Crystals that contain aluminium, computed density and volume per atom

Below are density and volume per atom of 16 crystals that contain aluminium. The values come from PBE calculations run in VASP. Unlike the other columns, mean atomic mass is fixed by the formula.

```
crystal            mean atomic mass (u)  density (g/cm³)  volume per atom (Å³)
Zr2AlN3 (P6_3mc)                     42            5.003                  13.9
Al4Fe3Co (P4/mmm)                    42            5.884                  11.8
AlN (P2)                             20            2.758                  12.3
Al2InN3 (Pmmm)                       35            4.191                  13.9
Al3InSb4 (P-4m2)                     85            4.474                  31.7
AlIn3Sb2 (P4/mmm)                   102            5.120                  33.2
Al2Ga3Sb3 (R-3m)                     79            4.708                  27.7
AlO2 (P-4n2)                         20            2.979                  11.0
Na3AlO3 (R-3m)                       21            1.268                  26.9
AlRu7 (P-6m2)                        92           11.035                  13.8
Al2BH (P-3m1)                        16            2.571                  10.6
InAlSb2 (R3m)                        96            4.817                  33.2
Al3BiO3 (R3m)                        48            5.316                  15.1
AlIn (P6/mmm)                        71            4.995                  23.6
Al3O2 (P-3m1)                        23            2.970                  12.6
Al3InN4 (P-4m2)                      31            4.418                  11.8
```

As a rule, the mean atomic mass is higher in crystals whose density is higher. Al4Fe3Co and InAlSb2 break the pattern. Density: 5.884 g/cm³ for Al4Fe3Co, 4.817 g/cm³ for InAlSb2. Mean atomic mass: 42 u for Al4Fe3Co, 96 u for InAlSb2, so the mean atomic mass of Al4Fe3Co is lower. InAlSb2 is less dense than Al4Fe3Co although its atoms are heavier. The reason is space: its volume per atom is 33.2 Å³, against 11.8 Å³ for Al4Fe3Co. Density is mean atomic mass over volume per atom, so the extra room decides it. Zr2AlN3 is also an exception: it has the higher density (5.003 g/cm³ against 4.474 g/cm³ for Al3InSb4), yet its mean atomic mass is lower, at 42 u against 85 u. Despite heavier atoms, Al3InSb4 is less dense than Zr2AlN3. Its atoms take up more room, 31.7 Å³ per atom against 13.9 Å³. With density equal to mean atomic mass over volume per atom, that explains the difference. Of all entries, AlRu7 shows the highest density (11.035 g/cm³) and Na3AlO3 the lowest (1.268 g/cm³).

Volumes from PBE tend to be a little too large, which makes densities a little too low.